We ran PET-OMAD-S+D3(BJ) calculations in UPET 0.3.1 on 14 crystals that contain arsenic, and what you see in the table are the resulting shear modulus, bulk modulus and minimum optical phonon frequency.

\begin{tabular}{lrrrr}
\hline
crystal & structure & shear modulus (GPa) & bulk modulus (GPa) & min. optical phonon at Γ (cm⁻¹) \\
\hline
Al2In4B2Sb3As5 & P1 & 27.73 & 65.1 & 36.19 \\
Al2AsP & R3m & 38.38 & 79.8 & 75.35 \\
Ga4SbAs2P & P-42m & 37.46 & 68.0 & 64.31 \\
Al2BSbAs2 & I-4m2 & 37.03 & 77.2 & 62.63 \\
Al5GaAs2P4 & Cm & 38.92 & 82.0 & 62.70 \\
Al2In5SbAs6 & Imm2 & 25.30 & 59.9 & 29.84 \\
Al5AsP4 & R3m & 40.92 & 84.1 & 55.97 \\
Al6GaAs6P & Imm2 & 36.97 & 74.0 & 50.72 \\
Ga2SbAs & P-4m2 & 33.96 & 61.9 & 65.16 \\
Ga7Sb2As5 & R3m & 33.94 & 63.7 & 28.87 \\
Al2GaIn2As5 & R3m & 29.89 & 64.8 & 30.80 \\
ScGa2In3As6 & Cm & 19.09 & 59.9 & 21.25 \\
AlIn4As5 & R3m & 26.50 & 61.7 & 31.05 \\
AlGa3SbAs3 & Amm2 & 34.75 & 64.5 & 45.07 \\
\hline
\end{tabular}

- For minimum optical phonon frequency, the two ends are Al2AsP at 75.35 cm⁻¹ and ScGa2In3As6 at 21.25 cm⁻¹.
- If you sort by minimum optical phonon frequency, you'll see that the shear modulus mostly goes up along with it, so a higher minimum optical phonon frequency tends to come with a higher shear modulus.
- Against the trend, Ga2SbAs has a higher minimum optical phonon frequency than Al5AsP4, 65.16 cm⁻¹ against 55.97 cm⁻¹, and a shear modulus that is lower, 33.96 GPa against 40.92 GPa.

Whether all of these crystals can be made is a separate question that calculations of this kind do not answer, since some exist only on paper.